**Minimum direct gaps of crystals of two elements**

For 11 crystals of two elements, the minimum direct gaps were calculated with PBE+D3(BJ) in Quantum ESPRESSO 7.5 and are given in the table. The mean atomic mass follows from the chemical formula alone.

| crystal | structure | mean atomic mass (u) | minimum direct gap (eV) |
|---|---|---|---|
| SiO2 | P6_222 | 20 | 5.80 |
| SiO2 | I-4m2 | 20 | 5.71 |
| SnH4 | Pban | 25 | 4.99 |
| GeF2 | Pnma | 37 | 4.41 |
| AlBr3 | C2/m | 67 | 3.66 |
| MgO | wurtzite | 20 | 3.53 |
| SiS2 | P2_1/c | 31 | 3.11 |
| CdCl2 | P-4m2 | 61 | 2.94 |
| PbO | Pbcm | 112 | 2.20 |
| Sb2O3 | Pccn | 58 | 1.94 |
| CuBr | P4/nmm | 72 | 0.89 |

A larger minimum direct gap mostly goes with a lower mean atomic mass in this table. An exception appears when SnH4 is compared with MgO. With a minimum direct gap of 4.99 eV against 3.53 eV, SnH4 has the larger minimum direct gap, while its mean atomic mass (25 u) is higher than that of MgO (20 u). The mean minimum direct gap is 4.87 eV for the 3 crystals that contain silicon and 3.07 eV for the others. Of all entries, SiO2 (P6_222) has the largest minimum direct gap (5.80 eV) and CuBr the smallest minimum direct gap (0.89 eV).